**A look at lattice parameter a, Fermi velocity and density of states near the Fermi level in crystals with the antifluorite structure**

Here are 6 crystals with the antifluorite structure, each with its lattice parameter a, Fermi velocity and density of states near the Fermi level. The numbers come from calculations with TPSS, run in VASP 6.6.1.

| crystal | a (Å) | mean Fermi velocity (×10⁵ m/s) | DOS within 0.2 eV of the Fermi level (states/eV per atom) |
|---|---|---|---|
| Hg2Sn | 6.9905 | 10.4 | 0.38 |
| Al2Pt | 5.9229 | 10.0 | 0.39 |
| Al2Pd | 5.9146 | 10.7 | 0.38 |
| Be2Sn | 5.8205 | 7.2 | 0.18 |
| Ti2Ni | 5.7904 | 1.9 | 1.81 |
| V2Co | 5.5017 | 2.3 | 1.73 |

Hg2Sn has the largest lattice parameter a in the table. The smallest belongs to V2Co. There is a clear tendency here. The Fermi velocity is usually higher when the lattice parameter a is larger. Hg2Sn and Al2Pd go against this tendency. Hg2Sn has the larger lattice parameter a, 6.9905 Å against 5.9146 Å. Yet its Fermi velocity is lower, 10.4 ×10⁵ m/s against 10.7 ×10⁵ m/s.